Calculated maximum gap near the Fermi level, distance to the site's neighbours and change in volume per atom for point defects in crystals that contain tin

This table covers 7 point defects in crystals that contain tin. It shows maximum gap near the Fermi level, distance to the site's neighbours and change in volume per atom. Each value is a PBEsol result from VASP.

```
crystal    crystal structure                                            defect  max. gap near the Fermi level (eV)  mean distance to neighbours (Å)  change in volume (%)
ZnSnO3                   R3c                        Ge-doped, cell of 40 atoms                               1.204                            1.950                 -1.85
Si7SnC8                  R3m                                           12.5% N                               0.594                            2.060                 -0.97
RbKSn2O3                R-3m  12.5% Sb, +1% biaxial strain in the (0001) plane                               0.844                            2.006                 -0.88
BaSnO3      cubic perovskite                        Tl-doped, cell of 40 atoms                               0.514                            2.917                 -0.59
GeSnO4                Pmn2_1                        In-doped, cell of 24 atoms                               1.111                            2.118                  1.53
TiSn3S8                 R-3m                        Br-doped, cell of 24 atoms                               0.569                            2.839                  1.95
SiGe2SnO8               C2/m                                          6.25% Cl                               1.499                            2.373                 10.79
```

At the top of the range is SiGe2SnO8 with 6.25% Cl, with the largest change in volume per atom: 10.79 %. At the bottom is Ge-doped ZnSnO3, with -1.85 %. As a rule, a larger change in volume per atom goes with a larger distance to the site's neighbours. Some crystals may not follow it. SiGe2SnO8 with 6.25% Cl goes against this. Its change in volume per atom is larger than that of Tl-doped BaSnO3, 10.79 % against -0.59 %. Yet its distance to the site's neighbours is smaller: 2.373 Å against 2.917 Å.